This table brings together the outward shift of the neighbours and maximum gap near the Fermi level of 9 point defects in crystals that contain oxygen. The numbers come from calculations with PBEsol in the unnamed code.

```
crystal    crystal structure                                               defect  mean outward shift of neighbours (Å)  max. gap near the Fermi level (eV)
GaCuW2O8                  P2     Cu-on-W antisite (6-fold site), cell of 24 atoms                                  0.08                               1.374
LaBi2ClO4             P4/mmm                  La-on-Bi antisite, cell of 32 atoms                                  0.05                               1.787
AlGaO3                  C2/m                  Al-on-Ga antisite, cell of 30 atoms                                 -0.06                               3.388
Y2Hf2O7                 C2/m                         Hf vacancy, cell of 32 atoms                                  0.32                               3.284
InGaZnO4                 R3m  O vacancy (next to 1 Ga and 3 Zn), cell of 27 atoms                                 -0.11                               0.626
Zr2HfTiO8              I-42m                  Ti-on-Zr antisite, cell of 48 atoms                                 -0.17                               3.143
HfVO4                   P2_1            O vacancy (site 1 of 4), cell of 23 atoms                                  0.10                               1.587
YAlO3                   Imma                   Al-on-Y antisite, cell of 40 atoms                                 -0.28                               4.308
In2SiGeO7                 Cm            O vacancy (site 4 of 5), cell of 32 atoms                                 -0.14                               1.488
```

At the top of the range, the maximum gap near the Fermi level of the Al-on-Y antisite in YAlO3 is largest, at 4.308 eV. At the bottom sits the O vacancy in InGaZnO4, with 0.626 eV. There is no clear link between the maximum gap near the Fermi level and the outward shift of the neighbours in these results.